**Crystals that contain magnesium, calculated band gaps**

This table holds calculated band gaps for 14 crystals that contain magnesium. The method is vdW-DF2, and the program is SIESTA 5.4.2. Before these calculations, each structure was relaxed with PBE. The mean atomic mass is derived from the formula alone.

| crystal | structure | mean atomic mass (u) | band gap (eV) |
|---|---|---|---|
| MgSiN2 | Pna2_1 | 20.1 | 4.3 |
| MgZnAl4O8 | F-43m | 23.3 | 4.6 |
| MgTi2O5 | Cmcm | 25.0 | 2.8 |
| Ba2MgB6O12 | R-3 | 26.5 | 5.3 |
| Mg4Zn3O7 | R3m | 29.0 | 2.5 |
| MgCu3O4 | P-43m | 34.9 | 0.0 |
| MgZn2 | cubic Laves | 51.7 | 0.0 |
| MgHfIn2O6 | P-6m2 | 52.8 | 0.3 |
| MgCd3O4 | P-43m | 53.2 | 0.5 |
| Mg2CuAgAs2 | P-4m2 | 61.6 | 0.0 |
| Mg3Te2Se | P6_3mc | 67.8 | 1.9 |
| Mg3ScAg4 | Im-3m | 68.7 | 0.0 |
| MgHfZn4 | Pmma | 77.4 | 0.0 |
| MgHfZn4 | F-43m | 77.4 | 0.0 |

As band gap rises, mean atomic mass mostly falls. Compare Mg3Te2Se with MgCu3O4. With 1.9 eV, Mg3Te2Se has the larger band gap (against 0.0 eV), yet its mean atomic mass of 67.8 u is higher than the 34.9 u of MgCu3O4. For the 3 crystals that contain hafnium, the mean band gap comes to 0.1 eV. The remaining crystals give 2.0 eV.